The entries in the table are the mean nearest-neighbour distance and formation energy of 9 crystals that contain indium, computed with PET-OMAD-S in UPET. Unlike the other columns, the mean atomic mass needs no calculation. It is fixed by the formula alone.

\begin{tabular}{lrrrr}
\hline
crystal & structure & mean nearest-neighbour distance (Å) & formation energy (eV/atom) & mean atomic mass (u) \\
\hline
Al2GaInSb4 & P-42m & 2.68 & -0.0994 & 90.69 \\
AlGaIn2As4 & I-4 & 2.50 & -0.2799 & 78.25 \\
AlGaIn2As4 & Pmm2 & 2.51 & -0.2690 & 78.25 \\
GaIn3AsN3 & Amm2 & 2.12 & -0.0164 & 66.39 \\
AlIn5N6 & R3 & 2.04 & -0.2387 & 57.09 \\
Al3InAs2P2 & P3m1 & 2.44 & -0.3943 & 50.94 \\
Y2ScAlGaIn3N8 & Cm & 2.25 & -0.7632 & 48.50 \\
Al2GaInN4 & P1 & 1.93 & -0.8582 & 36.82 \\
YSc4Al4InN10 & P-1 & 2.11 & -1.4376 & 31.58 \\
\hline
\end{tabular}

The mean atomic mass and the formation energy go roughly hand in hand: a higher mean atomic mass usually comes with a higher formation energy. The trend does not hold for AlGaIn2As4 (I-4) and AlIn5N6. With 78.25 u, AlGaIn2As4 (I-4) has the higher mean atomic mass (against 57.09 u for AlIn5N6), but its formation energy is lower: -0.2799 eV/atom against -0.2387 eV/atom. The mean formation energy is -0.2399 eV/atom for the 4 crystals that contain arsenic and -0.6794 eV/atom for all other crystals in the table. The highest formation energy in the table belongs to GaIn3AsN3 (-0.0164 eV/atom), the lowest to YSc4Al4InN10 (-1.4376 eV/atom).